## Ionisation energy, band gap and mean nearest-neighbour distance for a set of films with (110) faces that contain antimony

The table below gives ionisation energy, band gap and mean nearest-neighbour distance for 6 films with (110) faces that contain antimony, calculated with PBEsol using VASP.

\begin{tabular}{lrrrrr}
\hline
crystal & crystal structure & film & ionisation energy (eV) & band gap (eV) & mean nearest-neighbour distance (Å) \\
\hline
AlSb(110) & zinc blende & 4.4 Å & 5.16 & 1.351 & 2.62 \\
Ga2SbAs(110) & – & 9 Å, As at the surface & 4.73 & 0.570 & 2.52 \\
InSb(110) & – & 12 Å, Sb at the surface & 4.54 & 0.559 & 2.81 \\
In5Bi2Sb3(110) & – & 12 Å, Bi at the surface & 4.17 & 0.457 & 2.82 \\
Ga5Sb2As3(110) & – & 10 Å, Sb at the surface & 4.45 & 0.278 & 2.46 \\
K3Sb(110) & Fm-3m & 5.9 Å & 2.26 & 0.234 & 3.51 \\
\hline
\end{tabular}

Across the table, a larger band gap tends to go with a higher ionisation energy. In5Bi2Sb3(110) and Ga5Sb2As3(110) go against this tendency. In5Bi2Sb3(110) has the larger band gap of the two (0.457 eV against 0.278 eV), yet its ionisation energy (4.17 eV) is lower than that of Ga5Sb2As3(110) (4.45 eV). Of the crystals listed, AlSb(110) has the largest band gap (1.351 eV) and K3Sb(110) the smallest (0.234 eV).